### Comparison of selenium-doped crystals by substitution energy and distance to the site's neighbours

Runs with PBE+D3(BJ) in VASP 6.6.1 give the substitution energy and distance to the site's neighbours of 17 selenium-doped crystals shown below.

| crystal | crystal structure | defect | substitution energy (eV) | mean distance to neighbours (Å) |
|---|---|---|---|---|
| TiWTe2S2 | P-6m2 | Se-doped, cell of 24 atoms | -0.87 | 2.4978 |
| ReMoTeS3 | P3m1 | Se-doped, cell of 24 atoms | -0.72 | 2.5620 |
| RhAsI | P3m1 | Se-doped, cell of 27 atoms | -0.51 | 2.4728 |
| TiPtTe3S | Pm | Se-doped, cell of 24 atoms | -0.05 | 2.5948 |
| PtTe2 | CdI2 type | Se-doped, cell of 27 atoms | 0.13 | 2.6094 |
| SnS2 | P6_3mc | Se-doped, cell of 24 atoms | 0.29 | 2.6891 |
| HfSnS4 | P3m1 | Se-doped, cell of 24 atoms | 0.32 | 2.6799 |
| ZrS2 | CdI2 type | Se-doped, cell of 27 atoms | 0.49 | 2.6844 |
| TaS2 | P6_3/mmc | Se-doped, cell of 24 atoms | 0.54 | 2.6047 |
| VInP2I2 | P-6m2 | Se-doped, cell of 24 atoms | 0.57 | 2.7008 |
| NbW3S8 | P-6m2 | Se-doped, cell of 36 atoms | 0.57 | 2.5374 |
| Al3AsP2 | P3m1 | Se-doped, cell of 48 atoms | 0.72 | 2.5227 |
| SiPCl | Cc | Se-doped, cell of 30 atoms | 0.88 | 2.2770 |
| P | Cmce | Se-doped, cell of 24 atoms | 0.89 | 2.4249 |
| Al2B2AsPN2 | P-6m2 | Se-doped, cell of 32 atoms | 1.43 | 1.9314 |
| CdHgI2Br2 | P-4m2 | Se-doped, cell of 24 atoms | 1.89 | 2.6128 |
| LuScBr2O2 | P4mm | Se-doped, cell of 24 atoms | 2.60 | 3.0350 |

The distance to the site's neighbours and the substitution energy show no clear relation here.

The defects are neutral. Their energies refer to atoms exchanged with the pure elements.